# Computed values of formation energy and lattice parameter c for crystals of space group Cm that contain arsenic

Listed here are the formation energy and lattice parameter c of 7 crystals of space group Cm that contain arsenic, each value calculated with PBE in ABINIT.

```
crystal    formation energy (eV/atom)   c (Å)
In4SbAsP2                       -0.18  7.5865
Ga4SbAsP2                       -0.30  7.0399
In4AsP3                         -0.23  7.3656
Al4SbAsP2                       -0.44  7.0324
Al4AsP3                         -0.59  6.8090
Ga4Sb3As                        -0.18  7.4412
Ga4AsP3                         -0.40  6.7972
```

Of the crystals listed, In4SbAsP2 has the largest lattice parameter c (7.5865 Å) and Ga4AsP3 the smallest lattice parameter c (6.7972 Å). Where the formation energy is higher, the lattice parameter c tends to be larger too. The tendency does not hold for Ga4AsP3 and Al4SbAsP2. The formation energy of Ga4AsP3 is higher (-0.40 eV/atom against -0.44 eV/atom), but its lattice parameter c (6.7972 Å) is smaller than that of Al4SbAsP2 (7.0324 Å). Down the group, each replacement raises the lattice parameter c: Al4SbAsP2 7.0324 Å, Ga4SbAsP2 7.0399 Å, In4SbAsP2 7.5865 Å. The 4 crystals that contain antimony have a mean lattice parameter c of 7.2750 Å, the others one of 6.9906 Å.